Calculations with AM05, carried out in SIESTA, yielded the maximum atomic spin moment and work function of the 15 films that contain cobalt shown in the table. Before the present calculations, all structures had been relaxed using PBEsol.

\begin{tabular}{lrrrr}
\hline
crystal & crystal structure & film & max. spin moment of an atom (μB) & work function (eV) \\
\hline
MnCoNiPt(110) & – & 8 Å, Mn at the surface & 3.72 & 4.70 \\
CoAu(111) & – & 8 Å, Au at the surface & 1.64 & 5.28 \\
CoNi2Si3(010) & – & 10 Å, Co at the surface & 0.08 & 4.71 \\
VAlFeCo(110) & F-43m & 8.0 Å & 0.34 & 4.46 \\
CoCu(100) & C2/m & 16.2 Å & 1.60 & 4.76 \\
Fe3CoNiPd(010) & Amm2 & 5.5 Å & 3.07 & 4.35 \\
CoPd(111) & – & 8 Å, Pd at the surface & 1.72 & 5.10 \\
FeCo2Ni3(110) & P4mm & 5.2 Å & 3.01 & 4.55 \\
FeCo(010) & P2\_1/m & 5.9 Å & 2.78 & 4.70 \\
CoNi(10-10) & R-3m & 5.6 Å & 1.85 & 4.32 \\
CoRu(001) & – & 8 Å, Ru at the surface & 1.64 & 5.25 \\
CoRh2Ru(100) & – & 8 Å, Ru at the surface & 1.34 & 5.15 \\
CoGe(110) & CsCl type & 12.2 Å & 0.60 & 4.46 \\
Fe2Co(010) & Fmmm & 7.9 Å & 2.71 & 4.63 \\
FeCo3(001) & C2/c & 6.1 Å & 2.70 & 4.90 \\
\hline
\end{tabular}

Among the crystals listed, MnCoNiPt(110) has the largest maximum atomic spin moment, at 3.72 μB, and CoNi2Si3(010) the smallest, at 0.08 μB. Within this set, the work function gives no clear indication of the maximum atomic spin moment. MnCoNiPt(110) and CoNi2Si3(010) have nearly the same work function (4.70 eV and 4.71 eV), but clearly different values of maximum atomic spin moment (3.72 μB and 0.08 μB).